The table below lists the calculated effective hole mass and band gap of 9 crystals of two elements, obtained with LDA (VWN) in FLEUR. The crystal structures used here had previously been relaxed with PBEsol.

| crystal | hole mass (mₑ) | band gap (eV) |
|---|---|---|
| BaF2 (fluorite) | 3.47 | 6.585 |
| SnC (zinc blende) | 0.18 | 0.818 |
| MgS (rock salt) | 0.48 | 2.591 |
| CaF2 (fluorite) | 1.89 | 7.029 |
| AlH3 (R-3c) | 1.03 | 2.176 |
| SrF2 (fluorite) | 2.13 | 6.649 |
| BAs (zinc blende) | 0.23 | 1.135 |
| Li2Te (antifluorite) | 0.45 | 2.347 |
| BeTe (wurtzite) | 0.35 | 2.152 |

At the top of the range stands BaF2, with an effective hole mass of 3.47 mₑ. At the bottom stands SnC, with 0.18 mₑ. Band gap and effective hole mass tend to move together here, a larger band gap mostly coming with a larger effective hole mass. CaF2 runs against this trend. Its band gap is larger than that of BaF2 (7.029 eV against 6.585 eV), yet its effective hole mass is smaller (1.89 mₑ against 3.47 mₑ).